The following table contains calculated values of the net spin moment per atom, band gap, density and mean nearest-neighbour distance for 10 crystals that contain oxygen. The calculations were carried out in VASP with r2SCAN+rVV10.

```
crystal	net moment per atom (μB)	band gap (eV)	density (g/cm³)	mean nearest-neighbour distance (Å)
NiH2O2 (P-3m1)	0.400	2.54	4.1	1.187
MnH2O2 (P-3m1)	1.000	1.19	3.4	1.213
NiO2 (rutile)	0.139	0.00	5.8	1.840
ScFeO3 (P4mm)	0.000	1.78	4.1	1.929
VCrO3 (R3c)	1.000	0.41	5.1	1.967
Mn3TeO6 (R-3)	1.500	0.60	5.4	1.979
MnBiO3 (R3)	0.200	0.58	8.5	2.011
MnBiO3 (cubic perovskite)	0.768	0.00	9.0	2.090
RuBiO3 (cubic perovskite)	0.223	0.00	9.7	2.136
CeRuPO (P4/nmm)	0.170	0.00	7.5	2.325
```

The largest mean nearest-neighbour distance in the table is found for CeRuPO (2.325 Å), the smallest for NiH2O2 (1.187 Å). A higher density tends to go with a larger mean nearest-neighbour distance in this table. An exception is found in NiO2 and VCrO3: NiO2 has the higher density of the two (5.8 g/cm³ against 5.1 g/cm³), yet its mean nearest-neighbour distance is smaller than that of VCrO3 (1.840 Å against 1.967 Å).